The table lists the ionisation energy and minimum direct gap of 8 films that contain tin, all calculated with HSE06@PBE in GPAW. All structures had been relaxed with PBEsol before the properties were calculated with a different method.

```
crystal           crystal structure                     film  ionisation energy (eV)  minimum direct gap (eV)
SnF2(111)                  fluorite                    6.7 Å                   6.255                    5.150
Be5Sn5Sb4P6(110)                  –  10 Å, Sb at the surface                   4.785                    1.039
Si2Sn(010)                     Imm2         18.4 Å, H-capped                   4.695                    1.042
SnO2(110)                  I4_1/amd                    5.7 Å                   8.585                    3.633
Na2CdSnTe4(100)               I-42m                    4.1 Å                   5.953                    2.220
ZnSnO3(001)                    C2/m                   11.8 Å                   9.142                    3.259
SrMoSnO6(11-20)                P312                    5.3 Å                   8.336                    3.471
BeSnP2(110)                   I-42d                    9.5 Å                   5.613                    1.370
```

- Crystals with a higher ionisation energy tend to have a larger minimum direct gap as well.
- Not every pair fits, however. Compared with SnF2(111), ZnSnO3(001) has the higher ionisation energy, 9.142 eV against 6.255 eV, and still its minimum direct gap of 3.259 eV is smaller than the 5.150 eV of SnF2(111).
- The minimum direct gap ranges from 1.039 eV for Be5Sn5Sb4P6(110) up to 5.150 eV for SnF2(111).
- A mean minimum direct gap of 3.454 eV belongs to the 3 crystals that contain oxygen, and one of 2.164 eV to all the others.